This table covers 11 crystals of space group Imm2. Their shear modulus, bulk modulus and density were calculated with PET-OMat-S using UPET 0.3.1.

| crystal | shear modulus (GPa) | bulk modulus (GPa) | density (g/cm³) |
|---|---|---|---|
| TaVN2 | 226.25 | 334.8 | 11.0 |
| TaNbMoC3 | 175.18 | 301.3 | 10.2 |
| W3MoSi7Ge | 151.40 | 204.8 | 9.2 |
| ZnHg2SeS2 | 19.90 | 51.3 | 6.6 |
| GeSnPb | 18.33 | 36.1 | 6.4 |
| YScInN3 | 94.03 | 161.3 | 6.1 |
| AlIn2As2N | 13.35 | 72.6 | 5.3 |
| Ge9Sn | 37.21 | 52.6 | 5.1 |
| Si4GeSnC4 | 91.19 | 147.2 | 4.4 |
| LaYAl2Si2 | 49.02 | 80.1 | 4.3 |
| MnZnCdS3 | 20.78 | 59.7 | 4.0 |

In this set the shear modulus is highest for TaVN2 (226.25 GPa) and lowest for AlIn2As2N (13.35 GPa). The shear modulus and the bulk modulus mostly rise together in this table. Against the trend, ZnHg2SeS2 combines a higher shear modulus than AlIn2As2N (19.90 GPa versus 13.35 GPa) with a lower bulk modulus (51.3 GPa versus 72.6 GPa).